## Formation energy and volume per atom: crystals of space group I4/mmm

We calculated the formation energy and volume per atom of 8 crystals of space group I4/mmm with SevenNet-0, using SevenNet. The table collects the results.

\begin{tabular}{lrr}
\hline
crystal & formation energy (eV/atom) & volume per atom (Å³) \\
\hline
ZrTi2N3 & -1.72 & 10.66 \\
Hf2SnO6 & -2.80 & 11.15 \\
Ca3Ru2O7 & -1.93 & 12.66 \\
Al2Mo & -0.35 & 15.43 \\
ScAlTl2F8 & -3.10 & 16.66 \\
ZrAl3 & -0.49 & 17.48 \\
Ce2SbO2 & -2.70 & 20.41 \\
Cs2Pb2BrCl5 & -1.57 & 38.72 \\
\hline
\end{tabular}

In this table the formation energy and the volume per atom show no clear relation.